Table of maximum atomic spin moments, crystals that contain iron

Calculated values (RPBE, SIESTA) of the maximum atomic spin moments are tabulated for 14 crystals that contain iron. The crystal structures had been relaxed beforehand with PBE. Mean atomic masses are taken from the formulas, not from the calculations.

```
crystal	structure	max. spin moment of an atom (μB)	mean atomic mass (u)
CrFeS2	P-3m1	3.010	43
Fe4Ni3	C2/m	2.689	57
Fe3O2F4	Pmn2_1	4.034	31
Fe4PdRu	Cmmm	2.806	72
FeNiC2O6	R-3	3.761	23
Ca2TaFeO6	I4/m	3.996	41
Fe3CoB4	Pm	1.357	34
MnFeNi3Pt3	P-4m2	3.810	109
Fe2Ni4CuPt	P2/m	2.937	76
FeCo	Cmmm	2.678	57
BaFeAuAs2	I-4m2	3.029	108
Fe3CoNi5Pt3	Pmm2	3.100	92
SrFe4Sb12	Im-3	0.654	104
Fe4C	Pm-3m	3.019	47
```

In this set, the maximum atomic spin moment and the mean atomic mass appear unrelated. The 3 crystals that contain oxygen have a mean maximum atomic spin moment of 3.930 μB, the others one of 2.644 μB.